# Volume per atom and density in crystals of space group R-3m, calculated values

For 13 crystals of space group R-3m, the table gives the volume per atom and density as calculated with PBE using the unnamed plane-wave code. The column of mean atomic mass is taken from the formula of each crystal.

| crystal | volume per atom (Å³) | mean atomic mass (u) | density (g/cm³) |
|---|---|---|---|
| Zn2H3 | 10.3 | 26.8 | 4.3 |
| W3N2 | 11.5 | 115.9 | 16.8 |
| Re | 15.2 | 186.2 | 20.4 |
| InH | 15.9 | 57.9 | 6.0 |
| WF3 | 17.9 | 60.2 | 5.6 |
| BBi | 18.4 | 109.9 | 9.9 |
| YB | 19.1 | 49.9 | 4.3 |
| Ge4P | 22.4 | 64.3 | 4.8 |
| Mo2Si5 | 23.4 | 47.5 | 3.4 |
| Sn3P4 | 25.4 | 68.6 | 4.5 |
| CsTa | 29.7 | 156.9 | 8.8 |
| Tl2Br | 34.3 | 162.9 | 7.9 |
| BaTe | 44.2 | 132.5 | 5.0 |

The highest density is found for Re and the lowest for Mo2Si5, with 20.4 g/cm³ and 3.4 g/cm³. Where the mean atomic mass is higher, the density is usually higher as well. Sn3P4 runs against this: its mean atomic mass is higher than that of InH (68.6 u against 57.9 u), yet its density is lower (4.5 g/cm³ against 6.0 g/cm³). Because density is the mean atomic mass divided by the volume per atom, the larger volume per atom of Sn3P4 decides the comparison. It is 25.4 Å³, against 15.9 Å³ for InH, so Sn3P4 is the less dense of the two in spite of its heavier atoms. The tendency also fails for Tl2Br compared with W3N2. Although Tl2Br has a higher mean atomic mass, 162.9 u against 115.9 u, its density is lower: 7.9 g/cm³ against 16.8 g/cm³. Tl2Br is less dense than W3N2 although its atoms are heavier. The reason is the larger volume per atom, 34.3 Å³ against 11.5 Å³, since density is the mean atomic mass divided by the volume per atom.